## Density of states near the Fermi level, lattice parameter a and formation energy across crystals of space group P-6m2 that contain selenium

We calculated the density of states near the Fermi level, lattice parameter a and formation energy for 11 crystals of space group P-6m2 that contain selenium, using r2SCAN+rVV10 in the unnamed code, and collected the results in the table that follows.

| crystal | DOS within 0.2 eV of the Fermi level (states/eV per atom) | a (Å) | formation energy (eV/atom) |
|---|---|---|---|
| NbWSe4 | 0.4 | 3.38 | -0.7860 |
| Cu2SeS | 0.7 | 3.64 | -0.1449 |
| HgSnSe2 | 0.2 | 4.22 | -0.1135 |
| Pt2SeS | 0.5 | 3.80 | -0.0205 |
| CdPbSe2 | 0.3 | 4.29 | -0.3999 |
| TiTaTe2Se2 | 0.6 | 3.57 | -0.7844 |
| Fe2SeS | 0.9 | 3.41 | -0.0389 |
| CdSnSe2 | 0.2 | 4.20 | -0.3275 |
| Ni2SeS | 0.6 | 3.51 | -0.3411 |
| TaCoTe2Se2 | 0.7 | 3.51 | -0.4647 |
| HgPbSe2 | 0.1 | 4.29 | -0.1872 |

Of all the crystals here, the density of states near the Fermi level is highest for Fe2SeS (0.9 states/eV per atom) and lowest for HgPbSe2 (0.1 states/eV per atom). Looking across the table, a larger lattice parameter a tends to come with a lower density of states near the Fermi level. The tendency does not hold for every pair. Cu2SeS has the larger lattice parameter a (3.64 Å against 3.38 Å for NbWSe4), yet its density of states near the Fermi level of 0.7 states/eV per atom is higher than that of NbWSe4, at 0.4 states/eV per atom. Averaged over the 4 crystals that contain sulfur, the density of states near the Fermi level is 0.7 states/eV per atom. For the remaining ones it is 0.4 states/eV per atom.